### Outward shift of the neighbours, defect formation energy, gap between filled and empty levels and maximum shift of a host atom across point defects in crystals that contain tin

So we have 8 point defects in crystals that contain tin. For each, the table shows the outward shift of the neighbours, defect formation energy, gap between filled and empty levels and maximum shift of a host atom, calculated with LDA. The code was SIESTA 5.4.2.

```
crystal	crystal structure	defect	mean outward shift of neighbours (Å)	defect formation energy (eV)	gap between filled and empty levels (eV)	max. shift of a host atom (Å)
Si7Sn	P-43m	Si vacancy (next to 4 Si), cell of 31 atoms	-0.29	2.579	0.0	0.5
K2SnO3	Pnma	O vacancy (next to 1 Sn), cell of 23 atoms	-0.23	3.027	1.8	0.2
Na4SnO3	Cc	O vacancy (site 2 of 3), cell of 31 atoms	0.08	4.739	0.5	0.2
Ge2SnS3	P3m1	Ge vacancy (site 1 of 2), cell of 23 atoms	0.09	0.712	0.0	0.1
SnBiSbTe4	R3m	Sn-on-Bi antisite, cell of 28 atoms	-0.02	-0.087	0.0	0.1
TiSnSeS3	P3m1	S-on-Sn antisite, cell of 24 atoms	-0.11	1.902	0.0	0.1
SnO2	P4_2/mnm	O vacancy, cell of 23 atoms	-0.08	4.382	1.0	0.1
HfSnO4	Cmmm	Sn-on-Hf antisite, cell of 24 atoms	0.02	6.328	2.0	0.0
```

Split the table. The 4 crystals that contain oxygen have a mean gap between filled and empty levels of 1.3 eV. The others have 0.0 eV. Now compare the defect formation energy with the gap between filled and empty levels. A higher defect formation energy mostly comes with a larger gap between filled and empty levels. But look at the O vacancy in Na4SnO3 and the O vacancy in K2SnO3. The O vacancy in Na4SnO3 has the higher defect formation energy, 4.739 eV against 3.027 eV. Yet its gap between filled and empty levels is smaller: 0.5 eV against 1.8 eV. We treat neutral defects only. Atoms are exchanged with the pure elements when we compute the energies.